### Volume per atom, density and band gap computed for a set of crystals that contain nitrogen

The table lists the volume per atom, density and band gap of 11 crystals that contain nitrogen, calculated with r2SCAN in the unnamed code. Unlike the other columns, the mean atomic mass was obtained from the formula alone.

| crystal | volume per atom (Å³) | density (g/cm³) | mean atomic mass (u) | band gap (eV) |
|---|---|---|---|---|
| SrTaN2 (P6_3/mmc) | 13.14 | 9.37 | 74.1 | 0.0 |
| ZrN2 (I4_1/amd) | 15.36 | 4.30 | 39.7 | 0.0 |
| Zr3N2 (R-3m) | 14.55 | 6.88 | 60.3 | 0.0 |
| BiN3 (Fm-3m) | 11.16 | 9.34 | 62.8 | 0.0 |
| B3AsN2 (Imm2) | 8.21 | 4.56 | 22.6 | 0.4 |
| MgIn2N2 (R-3m) | 14.56 | 6.43 | 56.4 | 0.6 |
| GaN (zinc blende) | 11.37 | 6.11 | 41.9 | 2.2 |
| Mg3MoN4 (Pmn2_1) | 12.80 | 3.65 | 28.1 | 3.5 |
| YAl7N8 (Cm) | 11.28 | 3.59 | 24.4 | 3.8 |
| P3N5 (C2/c) | 12.32 | 2.75 | 20.4 | 4.2 |
| H4CN2O (P-42_1m) | 9.08 | 1.37 | 7.5 | 5.6 |

A higher density generally went together with a smaller band gap. MgIn2N2 and ZrN2 did not follow this tendency. MgIn2N2 had the higher density of the two (6.43 g/cm³ against 4.30 g/cm³), but its band gap of 0.6 eV was larger than the 0.0 eV of ZrN2.